A table of densities of states near the Fermi level for crystals of space group P4/mmm

The table below collects the densities of states near the Fermi level for 10 crystals of space group P4/mmm, computed with r2SCAN+D3(BJ) in VASP. One thing to keep in mind is that the structures were relaxed beforehand with a different method, r2SCAN. One column doesn't come from the calculations at all. The mean atomic mass follows directly from each formula.

```
crystal     DOS within 0.2 eV of the Fermi level (states/eV per atom)  mean atomic mass (u)
Ga2Cu                                                            0.24                    68
Al5Ag3                                                           0.33                    57
Mg4PbBi2P2                                                       0.56                    87
LiBi                                                             0.31                   108
CuPbSe2                                                          0.58                   107
KCu4Se3                                                          0.41                    66
CuPbS2                                                           0.55                    84
CuPbTe2                                                          0.63                   131
Mg4PbAs2P2                                                       0.63                    57
Mg4PbSb2P2                                                       0.58                    68
```

For CuPbS2 0.55 states/eV per atom, CuPbSe2 0.58 states/eV per atom, CuPbTe2 0.63 states/eV per atom, where one element steps down a group, the density of states near the Fermi level increases from each crystal to the next. As for mean atomic mass and density of states near the Fermi level, I can't see a clear link between them in these numbers.

In mean atomic mass, LiBi and CuPbSe2 are almost level, 108 u against 107 u. In density of states near the Fermi level they are clearly apart, 0.31 states/eV per atom against 0.58 states/eV per atom. Here's one grouping: 6 crystals that contain lead, with a mean density of states near the Fermi level of 0.59 states/eV per atom, and the others, with a mean of 0.32 states/eV per atom.

Whether all of these crystals can be made is not something these calculations show, and some are known only on paper.